**Table of band gap, density and lattice parameter a for crystals with the zinc-blende structure**

Using VASP and LDA, we calculated the band gap, density and lattice parameter a of 12 crystals with the zinc-blende structure, and the table that follows lists them for each crystal. The band gaps from LDA are usually smaller than measured band gaps.

```
crystal  band gap (eV)  density (g/cm³)   a (Å)
SiI               0.00              3.4  6.6943
InSb              0.00              5.8  6.4585
CuS               0.00              4.9  5.0746
TiB               0.00              3.4  4.8547
AgO               0.00              7.1  4.8827
PbS               0.44              5.8  6.4794
CuI               1.29              6.3  5.8674
AlAs              1.31              3.8  5.6329
MgSe              2.57              3.4  5.8659
BeS               2.83              2.5  4.7999
MgS               3.38              2.1  5.5844
KF                5.13              2.1  5.7025
```

- In band gap, CuI and AlAs hardly differ (1.29 eV against 1.31 eV). In density, however, they do: 6.3 g/cm³ for CuI, 3.8 g/cm³ for AlAs.
- There is a general tendency in the table for the density to decrease as the band gap increases.
- Not every pair follows the trend. Compare CuI and SiI: the band gap is 1.29 eV for CuI and 0.00 eV for SiI, while the density is 6.3 g/cm³ and 3.4 g/cm³, so here the density is higher for the crystal whose band gap is larger.